Calculated defect formation energy and maximum shift of a host atom of point defects in crystals that contain tin

For 7 point defects in crystals that contain tin, we calculated the defect formation energy and maximum shift of a host atom using PET-OMAD-S as implemented in UPET, and the results are collected here.

| crystal | crystal structure | defect | defect formation energy (eV) | max. shift of a host atom (Å) |
|---|---|---|---|---|
| Ta3SnS6 | P6_3/mcm | Sn-on-S antisite, cell of 40 atoms | 3.0 | 0.34 |
| CdSn2Te3 | P-3m1 | Sn-on-Cd antisite, cell of 24 atoms | 0.0 | 0.07 |
| AuSn2Sb2 | P-1 | Au interstitial, cell of 31 atoms | 0.5 | 0.59 |
| Mg3Sn | P6_3/mmc | Sn vacancy, cell of 23 atoms | 1.5 | 0.05 |
| SnPb4Te3Se2 | R3m | Pb vacancy (site 2 of 4), cell of 29 atoms | 1.2 | 0.12 |
| SnO2 | P4_2/mnm | O vacancy, cell of 23 atoms | 1.6 | 0.10 |
| CdSnTe2 | R-3m | Sn vacancy, cell of 27 atoms | 0.9 | 0.09 |

We find no clear connection between the maximum shift of a host atom and the defect formation energy in this set. The defect formation energy ranges from 0.0 eV for the Sn-on-Cd antisite in CdSn2Te3 to 3.0 eV for the Sn-on-S antisite in Ta3SnS6. The 3 crystals that contain tellurium have a mean defect formation energy of 0.7 eV, compared with 1.6 eV for the rest. Energies are given for neutral defects, where atoms are exchanged with the pure elements.